# Calculated band gaps of crystals of space group Fdd2 that contain sulfur

The table below gives the band gaps of 6 crystals of space group Fdd2 that contain sulfur, calculated with r2SCAN in VASP 6.6.1. Each structure had first been relaxed with PBEsol. Mean atomic masses are taken from the formulae and do not come from the calculations.

| crystal | band gap (eV) | mean atomic mass (u) |
|---|---|---|
| HfP2S6 | 2.686 | 48.1 |
| TiP2S6 | 1.692 | 33.6 |
| Ta2Te2S9 | 1.109 | 69.7 |
| NaBiS2 | 1.074 | 74.0 |
| P2S5 | 1.792 | 31.7 |
| Au2S3 | 0.249 | 98.0 |

On the whole, a larger band gap goes with a lower mean atomic mass. The tendency does not hold for HfP2S6 and TiP2S6. Here the crystal with the larger band gap, HfP2S6 (2.686 eV against 1.692 eV), has the higher mean atomic mass (48.1 u against 33.6 u). At 2.686 eV, the band gap of HfP2S6 is the largest in the table. The band gap of Au2S3, at 0.249 eV, is the smallest. Taking the 3 crystals that contain phosphorus separately gives a mean band gap of 2.057 eV, while the remaining crystals average 0.811 eV.